**Calculated effective electron mass and minimum direct gap for crystals that contain oxygen**

The values in the following table, the effective electron mass and minimum direct gap of 10 crystals that contain oxygen, were obtained from revPBE calculations in SIESTA. The crystal structures had been relaxed beforehand with a different method, r2SCAN.

```
crystal	structure	electron mass (mₑ)	minimum direct gap (eV)
BaSrHf2O6	P4/mmm	0.465	4.0
Na2ZnSiO4	Pc	0.432	3.8
LaLu2YO6	Pm	0.630	3.6
BaSrZr2O6	P4/mmm	0.493	3.5
ScInO3	R32	0.363	3.2
BaHfAl2O6	P4/mmm	0.548	2.6
BaSrTi2O6	P4/mmm	0.568	2.0
KTi2BiO6	Fm-3m	0.291	1.7
LaZrNO2	Pmma	0.527	1.4
BaNaTiBiO6	F-43m	0.345	0.7
```

Among these crystals, KTi2BiO6 has the smallest effective electron mass, 0.291 mₑ, and LaLu2YO6 the largest, 0.630 mₑ. In this table, the minimum direct gap and the effective electron mass show no clear relation to each other. Going down the group in the series BaSrTi2O6 0.568 mₑ, BaSrZr2O6 0.493 mₑ, BaSrHf2O6 0.465 mₑ, the effective electron mass decreases steadily. Among the crystals, 3 contain titanium. Their effective electron mass averages 0.401 mₑ, while that of the others averages 0.494 mₑ.